**Computed formation energy and Young's modulus of crystals that contain carbon**

We compute the formation energy and Young's modulus of 13 crystals that contain carbon with PET-OMAD-S, using UPET, and collect the results in the table.

```
crystal	structure	formation energy (eV/atom)	Young's modulus (GPa)
GeSn2Pb4C	P3m1	0.624	22.2
Si3Ge2SnC2	Pm	0.186	137.3
ScRh6Te2C2	Pm	-0.143	84.4
Sr2AgCBr	P4/mmm	-0.429	61.1
Ta2Nb2BC	P-3m1	-0.472	212.9
TiRuCN	R3m	-0.531	213.4
TiWC	P3m1	-0.540	269.9
Ti3Mo3C5	Cm	-0.610	331.4
Y6InPbC2	P4/mmm	-0.636	154.8
HfTa2V2C5	Immm	-0.663	420.4
HfTaNb2C4	I-4m2	-0.764	385.3
Ti5Mo2C3N4	Imm2	-1.221	393.5
ZrHf2C2N	I4mm	-1.361	398.2
```

HfTa2V2C5 shows the highest Young's modulus in the table (420.4 GPa), while GeSn2Pb4C shows the lowest (22.2 GPa). Crystals with a higher formation energy mostly have a lower Young's modulus. An exception is Si3Ge2SnC2, whose formation energy of 0.186 eV/atom is higher than that of Sr2AgCBr (-0.429 eV/atom), while its Young's modulus, 137.3 GPa, is higher than that of Sr2AgCBr, 61.1 GPa. TiRuCN and Y6InPbC2 likewise break the pattern. TiRuCN shows the higher formation energy, -0.531 eV/atom compared with -0.636 eV/atom, but its Young's modulus is higher, at 213.4 GPa compared with 154.8 GPa for Y6InPbC2. The mean Young's modulus reaches 401.3 GPa among the 3 crystals that contain hafnium and 188.1 GPa among the rest.